Crystals that contain phosphorus: calculated maximum atomic spin moment, mean nearest-neighbour distance and density

We calculated maximum atomic spin moment, mean nearest-neighbour distance and density for 9 crystals that contain phosphorus. The method was PBEsol, and the program was VASP. The mean atomic mass column is derived from the formula alone.

```
crystal     structure  max. spin moment of an atom (μB)  mean nearest-neighbour distance (Å)  density (g/cm³)  mean atomic mass (u)
MnCo2WP2       Pmn2_1                               2.6                                 2.26             10.2                    70
FeMoSbP          P3m1                               1.0                                 2.38              8.3                    76
Mn2FeCo3P3       Amm2                               2.7                                 2.22              7.5                    48
MnMo3P4         P-6m2                               0.7                                 2.37              7.2                    58
MnCoAs2P2        P2/m                               0.6                                 2.30              6.5                    54
CrP          P6_3/mmc                               1.2                                 2.25              4.6                    41
BaMoP2O8         C2/m                               1.7                                 1.68              4.1                    35
LiNiPO4          Pnma                               1.6                                 1.69              3.9                    23
RbMnP          P4/nmm                               1.7                                 2.62              3.6                    57
```

MnCo2WP2 has the highest density in the table, at 10.2 g/cm³. RbMnP has the lowest, at 3.6 g/cm³. The mean atomic mass and the density tend to rise together. One exception involves RbMnP and CrP. Of the two, RbMnP has the higher mean atomic mass, 57 u to 41 u. Its density, at 3.6 g/cm³, is lower than the 4.6 g/cm³ of CrP. Despite its heavier atoms, RbMnP has the lower density. Its volume per atom is 26.557 Å³, while that of CrP is 15.032 Å³. The extra volume outweighs the extra mass. The 3 crystals that contain cobalt have a mean density of 8.1 g/cm³. The others average 5.3 g/cm³.